### Calculated elastic constant C11, bulk modulus and Young's modulus of crystals that contain magnesium

Here are the elastic constant C11, bulk modulus and Young's modulus I calculated for 12 crystals that contain magnesium, using WC as implemented in GPAW 26.7.0.

| crystal | structure | C11 (GPa) | bulk modulus (GPa) | Young's modulus (GPa) |
|---|---|---|---|---|
| LiMg | CsCl type | 35 | 25.52 | 40.94 |
| MgTe | zinc blende | 45 | 36.40 | 31.06 |
| MgTe | wurtzite | 52 | 36.51 | 29.82 |
| Mg2Pb | antifluorite | 67 | 39.74 | 59.74 |
| Mg2Sn | antifluorite | 77 | 44.25 | 70.50 |
| MgSe | zinc blende | 59 | 47.83 | 40.03 |
| Mg2Ge | antifluorite | 112 | 52.73 | 102.37 |
| Mg2Si | antifluorite | 119 | 56.02 | 108.78 |
| MgS | zinc blende | 70 | 57.99 | 48.66 |
| Mg2C | antifluorite | 284 | 94.56 | 192.16 |
| Mg3ZnO4 | Pm-3m | 284 | 165.30 | 270.90 |
| MgTiO3 | cubic perovskite | 365 | 194.52 | 237.51 |

The elastic constant C11 follows the bulk modulus fairly well, in the sense that crystals whose bulk modulus is higher mostly have a higher elastic constant C11 too. An example that does not follow the pattern is MgS, whose bulk modulus of 57.99 GPa exceeds the 52.73 GPa of Mg2Ge, while the elastic constant C11 of MgS (70 GPa) is lower than that of Mg2Ge (112 GPa). MgTiO3 comes out with the highest bulk modulus in the table (194.52 GPa), and LiMg with the lowest bulk modulus (25.52 GPa). Take Mg2C 94.56 GPa, Mg2Si 56.02 GPa, Mg2Ge 52.73 GPa, Mg2Sn 44.25 GPa, Mg2Pb 39.74 GPa, where one element moves down its group and the rest stay the same. The bulk modulus goes down at every step.